We look at 12 bismuth-doped crystals. The table gives their distance to the site's neighbours and maximum atomic spin moment. The values were calculated in VASP with PBE.

| crystal | crystal structure | defect | mean distance to neighbours (Å) | max. spin moment of an atom (μB) |
|---|---|---|---|---|
| Sr4Se3S | R-3m | Bi-doped, cell of 32 atoms | 3.25 | 0.33 |
| CsCaYTe3 | Cmcm | Bi-doped, cell of 36 atoms | 3.24 | 0.32 |
| K2CdSiSe4 | I-4 | Bi-doped, cell of 32 atoms | 2.94 | 0.33 |
| CdZnS2 | P-4m2 | Bi-doped, −1.5% biaxial strain in the (001) plane, cell of 32 atoms | 2.77 | 0.23 |
| GaNi3 | Cu3Au type | Bi-doped, cell of 32 atoms | 2.65 | 0.27 |
| CaF2 | Pnma | Bi-doped, cell of 24 atoms | 2.57 | 0.46 |
| CrMoCN | P3m1 | Bi-doped, cell of 36 atoms | 2.42 | 1.78 |
| MgF2 | Imma | Bi-doped, cell of 24 atoms | 2.42 | 0.43 |
| PbTiO3 | P4mm | Bi-doped, cell of 30 atoms | 2.29 | 0.22 |
| MnSiN2 | Pna2_1 | Bi-doped, cell of 32 atoms | 2.25 | 4.04 |
| Mg2SiGeN4 | Pc | Bi-doped, cell of 32 atoms | 2.22 | 0.21 |
| Si2N2O | Cmc2_1 | Bi-doped, cell of 30 atoms | 2.17 | 0.24 |

Sort the crystals by maximum atomic spin moment. The distance to the site's neighbours then rises and falls without a clear trend. Of all the crystals, Bi-doped Sr4Se3S has the largest distance to the site's neighbours. It is 3.25 Å. At the other end stands Bi-doped Si2N2O, with 2.17 Å. 4 crystals in the table contain nitrogen. Their mean distance to the site's neighbours is 2.27 Å. The other crystals have a mean distance to the site's neighbours of 2.77 Å.